### Calculated minimum direct gap and volume per atom of crystals that contain germanium

The table lists the minimum direct gap and volume per atom of 15 crystals that contain germanium, calculated with r2SCAN+D3(BJ)-ATM in the unnamed code.

```
crystal            minimum direct gap (eV)  volume per atom (Å³)
HfGeO4 (F-43m)                        5.20                 25.12
MgGeO3 (R-3)                          5.06                  9.63
GeO2 (I-42d)                          4.86                 15.71
SiGeN2O (P2_1)                        4.56                 12.69
ZrGeO4 (P2/c)                         4.25                 12.22
SiGeO4 (P-42_1m)                      4.04                  8.48
Si2GeSnO8 (Pm)                        3.27                  9.14
Ti2SiGeO8 (I-4m2)                     3.15                 10.02
SiGeSn2O8 (I-4m2)                     2.59                 10.94
GeO2 (rutile)                         2.58                  9.26
MgGeP2 (I-42d)                        1.70                 21.81
MgGeAs2 (I-42d)                       1.29                 24.36
Ge3Sn3N8 (Imm2)                       0.99                 11.50
GeBiTe3 (P-31m)                       0.61                 34.44
Cu2GeS3 (Cc)                          0.48                 18.05
```

Sorting by the volume per atom gives no recognizable order in the minimum direct gap. HfGeO4 has the largest minimum direct gap in the table (5.20 eV), and Cu2GeS3 has the smallest minimum direct gap (0.48 eV). The mean minimum direct gap is 3.96 eV among the 10 crystals that contain oxygen and 1.01 eV among the others.